Computed longitudinal speed of sound and shear modulus of crystals of space group P3m1

This table gives the longitudinal speed of sound and shear modulus of 9 crystals of space group P3m1. Every value was computed with PBEsol using the unnamed code.

| crystal | longitudinal speed of sound (km/s) | shear modulus (GPa) |
|---|---|---|
| TiNbMo2N4 | 8.785 | 215.7 |
| ZrTaNb2N4 | 7.717 | 200.7 |
| VMo7C4 | 7.430 | 153.3 |
| HfAl2W3C2 | 5.492 | 124.6 |
| ZrTi3Re8 | 5.021 | 72.4 |
| NbAlCO | 6.926 | 61.7 |
| Y3Sc2InP6 | 6.024 | 50.3 |
| In2AsP | 4.318 | 28.1 |
| HfTiAsC | 4.715 | 26.9 |

- Among all entries, TiNbMo2N4 shows the highest shear modulus (215.7 GPa) and HfTiAsC the lowest (26.9 GPa).
- Sorting by longitudinal speed of sound shows a tendency: the higher the longitudinal speed of sound, the higher the shear modulus, with some departures.
- Consider NbAlCO and HfAl2W3C2. Although the longitudinal speed of sound of NbAlCO is higher (6.926 km/s against 5.492 km/s), its shear modulus is lower: 61.7 GPa against 124.6 GPa.
- The comparison of Y3Sc2InP6 with ZrTi3Re8 runs against the tendency too: longitudinal speed of sound is 6.024 km/s for Y3Sc2InP6 and 5.021 km/s for ZrTi3Re8, so Y3Sc2InP6 has the higher longitudinal speed of sound, but shear modulus is 50.3 GPa for Y3Sc2InP6 and 72.4 GPa for ZrTi3Re8, which makes it lower for Y3Sc2InP6.
- Splitting the table, the 3 crystals that contain niobium average 159.4 GPa in shear modulus, while the others average 75.9 GPa.